### Table of maximum shift of a host atom, outward shift of the neighbours and defect formation energy for point defects in crystals that contain tin

Each row of the table is one of 13 point defects in crystals that contain tin, with its maximum shift of a host atom, outward shift of the neighbours and defect formation energy as obtained from PBE calculations in VASP.

| crystal | crystal structure | defect | max. shift of a host atom (Å) | mean outward shift of neighbours (Å) | defect formation energy (eV) |
|---|---|---|---|---|---|
| SnPb2SeS2 | P3m1 | Pb vacancy (next to 6 S), +1% biaxial strain in the (0001) plane, cell of 23 atoms | 0.379 | 0.2 | 1.2 |
| SiGeSn | P3m1 | Si-on-Sn antisite (next to 1 Ge and 3 Si), cell of 36 atoms | 0.197 | -0.2 | 0.0 |
| Sn4Te2SeS | P2/m | S-on-Te antisite (site 1 of 2), −1.5% biaxial strain in the (001) plane, cell of 32 atoms | 0.175 | -0.2 | -0.2 |
| SiGeSn2 | R3m | Sn-on-Si antisite, cell of 28 atoms | 0.173 | 0.2 | -0.1 |
| SnO2 | Cmmm | O vacancy (site 1 of 2), −2.4% biaxial strain in the (110) plane, cell of 23 atoms | 0.129 | -0.1 | 3.6 |
| Cu2ZnSnSe4 | I-42m | Cu-on-Sn antisite, cell of 32 atoms | 0.195 | -0.2 | 1.1 |
| Ba2ZrSnO6 | Fm-3m | Zr vacancy, cell of 39 atoms | 0.156 | 0.1 | 15.9 |
| CdSnTe2 | Cmmm | Sn-on-Te antisite (site 4 of 4), cell of 24 atoms | 0.333 | -0.1 | 1.1 |
| Mg14HfSn | Amm2 | Mg vacancy (site 7 of 7), cell of 31 atoms | 0.104 | 0.0 | 1.1 |
| Cd2Sn3O8 | C2/m | Sn-on-Cd antisite, cell of 26 atoms | 0.129 | 0.1 | 0.3 |
| Pd3Sn | Cu3Au type | Sn-on-Pd antisite, cell of 32 atoms | 0.179 | 0.0 | 2.9 |
| SnSiO4 | P-42_1m | Sn-on-Si antisite, cell of 24 atoms | 0.229 | 0.2 | 3.4 |
| SiGeSnN4 | P2_1/m | N-on-Ge antisite, cell of 28 atoms | 0.472 | -0.1 | 6.9 |

The values in the table do not show any clear tendency linking the outward shift of the neighbours with the defect formation energy. Taken together, the 4 crystals in the table that contain oxygen have a mean defect formation energy of 5.8 eV. For the other crystals, the mean is 1.6 eV. The defect formation energy ranges from -0.2 eV for the S-on-Te antisite in Sn4Te2SeS to 15.9 eV for the Zr vacancy in Ba2ZrSnO6. The defects are neutral, and their energies are for atoms exchanged with the pure elements.